Crystals that contain oxygen and their net spin moments per atom

Here we collect the net spin moments per atom of 9 crystals that contain oxygen. The values come from calculations with r2SCAN, run in VASP 6.6.1. The crystal structures had been relaxed with PBE+U before these calculations. The column for mean atomic mass does not come from the calculations. It is taken from the formula.

| crystal | structure | net moment per atom (μB) | mean atomic mass (u) |
|---|---|---|---|
| VHg2O4 | spinel | 0.000 | 74 |
| Cs2CrOF4 | Cmcm | 0.250 | 51 |
| K2Zn4Co2O7 | Pnnm | 0.000 | 38 |
| MnCd2OF4 | Cmcm | 0.624 | 46 |
| Rb2Co6O7 | Pnnm | 0.000 | 42 |
| Ca3NiRhO6 | R-3c | 0.091 | 34 |
| ScCoSb2O6 | C2/c | 0.000 | 44 |
| CaCr2SnO6 | C2 | 0.600 | 36 |
| Mn2Pb4Bi2O13 | Imm2 | 0.286 | 75 |

The net spin moment per atom and the mean atomic mass appear unrelated in this table. Crystals that contain cobalt number 3. On average their net spin moment per atom is 0.000 μB, against 0.308 μB for the others.